**Volume per atom and density of states near the Fermi level across crystals of space group P4/mmm**

Using VASP with LAK, we calculated the volume per atom and density of states near the Fermi level of 10 crystals of space group P4/mmm. The table summarises these values. The mean atomic mass is not a calculated result. It follows directly from the chemical formula.

| crystal | volume per atom (Å³) | mean atomic mass (u) | DOS within 0.2 eV of the Fermi level (states/eV per atom) |
|---|---|---|---|
| BaAl2SnO6 | 10.88 | 40.60 | 0.114 |
| AlGaCo2 | 11.74 | 53.64 | 0.417 |
| Ca2Ti2O5 | 12.43 | 28.43 | 0.212 |
| Ni3PtGe4 | 14.03 | 82.71 | 0.515 |
| Al3Cu | 14.79 | 36.12 | 0.282 |
| Ba2TaSnO6 | 14.96 | 67.03 | 0.096 |
| TiAl2Ag | 16.54 | 52.43 | 0.451 |
| TaNbRu2 | 16.64 | 119.00 | 0.809 |
| TaW2Mo | 16.92 | 161.15 | 0.339 |
| In2Ir | 21.65 | 140.62 | 0.258 |

Crystals with a higher mean atomic mass mostly have a larger volume per atom as well, although this is a tendency rather than a strict rule. Compare AlGaCo2 with Al3Cu. Although the mean atomic mass of AlGaCo2 (53.64 u) is higher than that of Al3Cu (36.12 u), the volume per atom of AlGaCo2 (11.74 Å³) is smaller than that of Al3Cu (14.79 Å³). We see the same kind of departure when comparing Ni3PtGe4 with TiAl2Ag. Here Ni3PtGe4 has the higher mean atomic mass, 82.71 u as opposed to 52.43 u, and yet its volume per atom (14.03 Å³) is smaller than that of TiAl2Ag (16.54 Å³). The 3 crystals that contain oxygen have a mean volume per atom of 12.76 Å³, while the others have a mean of 16.04 Å³.